## Crystals that contain titanium compared by volume per atom, density and formation energy

Below are 9 crystals that contain titanium. For each, the table gives volume per atom, density and formation energy, calculated with MACE-MPA-0+D3(BJ) in MACE.

| crystal | structure | volume per atom (Å³) | density (g/cm³) | formation energy (eV/atom) |
|---|---|---|---|---|
| HfTi2Pb3O9 | Cmmm | 13.0 | 8.9 | -2.58 |
| TiSnPb2O6 | P4mm | 13.4 | 8.4 | -2.07 |
| ZrTiPb2O6 | Cm | 14.0 | 7.7 | -2.57 |
| HfTiO4 | P2/c | 12.8 | 6.3 | -3.48 |
| Ba2SrTi3O9 | P4/mmm | 12.6 | 5.7 | -3.34 |
| SrTiO3 | P4mm | 12.1 | 5.1 | -3.39 |
| SrCaTi2O6 | I-42m | 11.6 | 4.6 | -3.37 |
| ZrTiO4 | Pmn2_1 | 19.3 | 2.9 | -3.24 |
| TiGeO4 | P312 | 20.5 | 2.5 | -2.41 |

Volume per atom and formation energy tend to move together. Where the volume per atom is larger, the formation energy is mostly higher. One exception is HfTiO4 compared with SrCaTi2O6. The volume per atom of HfTiO4 is larger (12.8 Å³ against 11.6 Å³). Its formation energy, -3.48 eV/atom, is still lower than the -3.37 eV/atom of SrCaTi2O6. By volume per atom, HfTi2Pb3O9 and HfTiO4 are almost equal (13.0 Å³ and 12.8 Å³). By formation energy, they are not: -2.58 eV/atom against -3.48 eV/atom. Split the table in two. The 3 crystals that contain strontium average 12.1 Å³ in volume per atom, the others 15.5 Å³.